## Formation energy, band gap, mean nearest-neighbour distance and density across crystals of space group I-4m2 that contain arsenic

Below are 10 crystals of space group I-4m2 that contain arsenic with their formation energy, band gap, mean nearest-neighbour distance and density, each calculated with r2SCAN using GPAW 26.7.0.

```
crystal     formation energy (eV/atom)  band gap (eV)  mean nearest-neighbour distance (Å)  density (g/cm³)
Ga2BSbAs2                        -0.01          0.261                                2.357             5.47
Al2BSbAs2                        -0.05          0.482                                2.367             4.30
Ga3As2P                          -0.47          1.359                                2.421             4.89
Al2InAsP2                        -0.58          1.853                                2.428             3.68
Ga2InAsP2                        -0.43          1.171                                2.432             4.71
In2BSbAs2                         0.13          0.000                                2.467             5.70
Ga3SbAs2                         -0.35          0.502                                2.506             5.37
SrMnCuAs2                        -0.76          0.000                                2.660             5.71
AlIn2Sb2As                       -0.30          0.500                                2.672             5.17
SrMnAuAs2                        -0.70          0.000                                2.773             7.33
```

Crystals with a larger band gap mostly have a lower density. One exception: Ga3As2P has a larger band gap than Al2BSbAs2 (1.359 eV against 0.482 eV), while its density is higher (4.89 g/cm³ against 4.30 g/cm³).